### Table of electronic permittivity, birefringence and formation energy for crystals of space group P6_3/mmc

The table lists the electronic permittivity, birefringence and formation energy of 9 crystals of space group P6_3/mmc, calculated with r2SCAN in the unnamed plane-wave code.

```
crystal  electronic relative permittivity  birefringence, extraordinary less ordinary index  formation energy (eV/atom)
LiTaO2                                7.4                                            -1.156                      -2.585
LiScO2                                3.5                                            -0.272                      -3.079
LiLaO2                                3.3                                            -0.256                      -2.926
LiYO2                                 3.2                                            -0.218                      -3.068
YCuO2                                 4.6                                            -0.155                      -2.602
LaAgO2                                4.5                                            -0.057                      -2.371
CaClF                                 2.8                                            -0.016                      -3.448
SrO                                   3.2                                             0.006                      -2.894
CsCaBr3                               2.8                                             0.019                      -2.340
```

CsCaBr3 has the highest birefringence in the table (0.019). The lowest birefringence is found for LiTaO2 (-1.156). With some exceptions, the crystals with higher birefringences are those with lower electronic permittivities.

Compare YCuO2 (birefringence -0.155, electronic permittivity 4.6) with LiScO2 (birefringence -0.272, electronic permittivity 3.5). The birefringence is higher for YCuO2, but the electronic permittivity is higher, contrary to the tendency. The series LiScO2 -0.272, LiYO2 -0.218, LiLaO2 -0.256, in which only one element changes down a group of the periodic table, shows no steady trend in birefringence. The 4 crystals that contain lithium have a mean birefringence of -0.475. For the others the mean is -0.041.